Ionisation energy, electron affinity, mean nearest-neighbour distance and band gap of films with (100) faces from calculation

Below are 13 films with (100) faces. For each one, unnamed-code calculations at the r2SCAN level give the ionisation energy, electron affinity, mean nearest-neighbour distance and band gap shown.

```
crystal         crystal structure                     film  ionisation energy (eV)  electron affinity (eV)  mean nearest-neighbour distance (Å)  band gap (eV)
CO2(100)                 P4_12_12                   10.2 Å                    9.74                    3.91                                1.315          5.824
WO3(100)                   P4/ncc                   13.1 Å                    8.98                    7.55                                1.787          1.433
ZnAlNO(100)                Pca2_1                   11.0 Å                    5.66                    3.49                                1.828          2.167
TiO2(100)                    C2/m                   11.5 Å                    7.82                    4.61                                1.837          3.207
Ga2O3(100)                   Pbcn                    3.7 Å                    6.84                    4.43                                1.895          2.415
Ba2ZrO4(100)               I4/mmm                    4.2 Å                    3.99                    0.72                                2.191          3.269
Ag2S3(100)                   Fdd2                   15.0 Å                    5.48                    4.31                                2.228          1.167
Ga3As2P(100)                 Imm2                    3.9 Å                    5.58                    3.59                                2.331          1.991
Ag2SiSe3(100)              Cmc2_1                    6.0 Å                    5.63                    3.77                                2.369          1.869
SrAlGaSe4(100)             P4/nbm                    3.8 Å                    6.00                    3.11                                2.520          2.890
KAgSb2S4(100)                  C2                   13.6 Å                    5.04                    3.27                                2.538          1.767
Ba2MgAs2(100)              Cmc2_1                    4.5 Å                    2.51                    1.19                                2.798          1.325
Ba2SrS3(100)                    –  11 Å, Ba at the surface                    3.89                    1.79                                3.009          2.098
```

Sort the table by ionisation energy, and the electron affinity mostly increases along with it. The tendency breaks for SrAlGaSe4(100) and Ag2S3(100). With 6.00 eV against 5.48 eV, the ionisation energy of SrAlGaSe4(100) is higher, yet its electron affinity (3.11 eV) is smaller than that of Ag2S3(100) (4.31 eV). Split the table into the 3 crystals that contain barium and the rest. The mean electron affinity is 1.23 eV in the first group and 4.20 eV in the second.